Using LDA in SIESTA, we calculated the Fermi velocity and maximum zone-centre phonon frequency without LO shift of 8 crystals with the rock-salt structure, and the results are listed below.

```
crystal	mean Fermi velocity (×10⁵ m/s)	max. phonon at Γ, no LO shift (cm⁻¹)
SnAs	14.582	95.21
BiTe	12.653	106.96
InBi	11.251	101.38
GaAs	9.844	128.09
InAs	8.563	125.33
AlAs	7.496	194.25
TiN	7.463	552.93
ZrGe	4.803	255.99
```

The table spans Fermi velocity values from 4.803 ×10⁵ m/s for ZrGe up to 14.582 ×10⁵ m/s for SnAs. A higher Fermi velocity mostly comes with a lower maximum zone-centre phonon frequency without LO shift in this table, though not in every case. Counterexample: BiTe, Fermi velocity 12.653 ×10⁵ m/s, maximum zone-centre phonon frequency without LO shift 106.96 cm⁻¹, against InBi, Fermi velocity 11.251 ×10⁵ m/s, maximum zone-centre phonon frequency without LO shift 101.38 cm⁻¹. The Fermi velocity is higher for BiTe, the maximum zone-centre phonon frequency without LO shift higher. The series AlAs 7.496 ×10⁵ m/s, GaAs 9.844 ×10⁵ m/s, InAs 8.563 ×10⁵ m/s swaps a single element for the next one down the same group, and the Fermi velocity goes up at some steps and down at others.